## Notes on mean nearest-neighbour distance and band gap in films with (11-20) faces that contain sulfur

The table lists mean nearest-neighbour distance and band gap for 9 films with (11-20) faces that contain sulfur, all calculated with r2SCAN in VASP.

| crystal | crystal structure | film | mean nearest-neighbour distance (Å) | band gap (eV) |
|---|---|---|---|---|
| YTlS2(11-20) | R-3m | 7.9 Å | 2.7405 | 2.2 |
| PbS(11-20) | P6_3mc | 4.1 Å | 2.6775 | 2.1 |
| BaS(11-20) | NiAs type | 6.6 Å | 3.0582 | 1.9 |
| Cd4Te2SeS(11-20) | R3m | 8.8 Å | 2.6406 | 1.8 |
| MgHg2S3(11-20) | P3m1 | 6.2 Å | 2.4486 | 1.8 |
| Ga4CdAs4S(11-20) | R3m | 8.0 Å | 2.4092 | 1.6 |
| CdHgSeS(11-20) | R3m | 8.5 Å | 2.5205 | 1.4 |
| Nb2CS(11-20) | P6_3/mmc | 4.9 Å | 2.2304 | 0.0 |
| CrCuS2(11-20) | R3m | 3.5 Å | 2.2227 | 0.0 |

The band gap broadly follows the mean nearest-neighbour distance: a larger mean nearest-neighbour distance usually comes with a larger band gap. Against the trend, BaS(11-20) has a band gap of 1.9 eV, smaller than the 2.2 eV of YTlS2(11-20), even though its mean nearest-neighbour distance of 3.0582 Å is larger than the 2.7405 Å of YTlS2(11-20).